To get a feel for how such data can be read, we start from a table of 9 sheets that contain selenium. Their ionisation energy and electron affinity were calculated with LDA in SIESTA 5.4.2. The geometry of each crystal was taken from a previous relaxation, which used rev-vdW-DF2 as its method.

```
crystal            form  ionisation energy (eV)  electron affinity (eV)
Sc2Ge2Se5  single layer                   6.167                     5.2
MoSe2          2 layers                   5.493                     4.3
Sb2Se3         2 layers                   5.312                     4.6
MnGeP2Se6      2 layers                   5.134                     4.5
WTeSe          2 layers                   5.062                     4.0
Ge2SeS     single layer                   4.848                     3.6
GeSe           2 layers                   4.812                     3.8
W2Te3Se        2 layers                   4.807                     3.8
SnSe           2 layers                   4.607                     3.8
```

The electron affinity and the ionisation energy generally go up together here: where the electron affinity is larger, the ionisation energy is usually higher too. Not every pair follows the trend, however. W2Te3Se has a larger electron affinity than Ge2SeS, with 3.8 eV compared with 3.6 eV, but its ionisation energy of 4.807 eV is lower than the 4.848 eV of Ge2SeS. If we sort the table by electron affinity, Sc2Ge2Se5 comes out on top with 5.2 eV, and Ge2SeS sits at the bottom with 3.6 eV.